# Summary of calculated maximum gap near the Fermi level, distance to the site's neighbours and change in volume per atom in phosphorus-doped crystals that contain germanium

Here we summarize PBEsol calculations in GPAW of the maximum gap near the Fermi level, distance to the site's neighbours and change in volume per atom for 13 phosphorus-doped crystals that contain germanium.

```
crystal     crystal structure                                                              defect  max. gap near the Fermi level (eV)  mean distance to neighbours (Å)  change in volume (%)
Si9Ge7                     Pm                                           P-doped, cell of 32 atoms                                0.24                             2.38                  -0.5
SiGe3                     R3m                                           P-doped, cell of 28 atoms                                0.27                             2.43                   0.7
SiGe                     Imm2  P-doped, +1.2% biaxial strain in the (110) plane, cell of 32 atoms                                0.34                             2.36                  -0.8
ZrHfGe2O8                 I-4                                           P-doped, cell of 24 atoms                                1.09                             1.80                   9.3
Ge4SnTe4Se                 Cm                                           P-doped, cell of 30 atoms                                0.22                             2.68                  -3.1
Ge6Te3SeS2                 P1                                           P-doped, cell of 24 atoms                                0.30                             2.52                  -1.6
Ca4SiGe                P4/mmm                                           P-doped, cell of 24 atoms                                0.39                             3.07                  -1.9
GeC                      P3m1                                           P-doped, cell of 30 atoms                                1.57                             2.27                   3.8
Si9Ge                     R3m                                           P-doped, cell of 40 atoms                                0.39                             2.34                  -1.0
Sr3Ge2As4              P2_1/c                                           P-doped, cell of 36 atoms                                0.70                             2.33                  -0.5
Si7Ge                      Cm                                           P-doped, cell of 32 atoms                                0.45                             2.33                  -0.9
Si9Ge5                    R3m                                           P-doped, cell of 42 atoms                                0.33                             2.33                  -0.8
Si3Ge                      Cm                                           P-doped, cell of 24 atoms                                0.40                             2.35                  -1.5
```

Crystals with a larger distance to the site's neighbours mostly have a smaller maximum gap near the Fermi level, though the trend is not strict. One exception is P-doped Ca4SiGe, with a distance to the site's neighbours of 3.07 Å and a maximum gap near the Fermi level of 0.39 eV, compared with P-doped Si9Ge7, with a distance to the site's neighbours of 2.38 Å and a maximum gap near the Fermi level of 0.24 eV. Its distance to the site's neighbours is larger, but its maximum gap near the Fermi level is larger. The distance to the site's neighbours spans from 1.80 Å for P-doped ZrHfGe2O8 to 3.07 Å for P-doped Ca4SiGe.